### Table of computed change in volume per atom and distance to the site's neighbours for point defects in crystals that contain phosphorus

We report the change in volume per atom and distance to the site's neighbours of 7 point defects in crystals that contain phosphorus. Every value results from a calculation with PET-MAD-S 1.6 in UPET.

```
crystal      crystal structure                                                               defect  change in volume (%)  mean distance to neighbours (Å)
AlP                  NiAs type                                           Ge-doped, cell of 48 atoms                   0.7                            2.619
Ga3AsP2                 Cmc2_1                                           Cd-doped, cell of 24 atoms                   1.9                            2.508
MoP                    WC type  W-doped, +1.2% biaxial strain in the (0001) plane, cell of 36 atoms                   0.0                            2.456
Al5AsP4                  I-4m2                                           Ge-doped, cell of 30 atoms                   1.3                            2.403
Al3Ga3As4P2               P3m1                                                             11.1% Si                  -0.3                            2.362
Al3Ga2P5                  Imm2                                           Si-doped, cell of 30 atoms                  -0.8                            2.285
AlGa7P8                  P-4m2                                                              6.25% C                  -3.0                            2.021
```

A larger distance to the site's neighbours mostly goes with a larger change in volume per atom in this set. Ge-doped AlP and Cd-doped Ga3AsP2 illustrate a departure: the distance to the site's neighbours is 2.619 Å for Ge-doped AlP and 2.508 Å for Cd-doped Ga3AsP2, but the change in volume per atom of Ge-doped AlP (0.7 %) is smaller than that of Cd-doped Ga3AsP2 (1.9 %).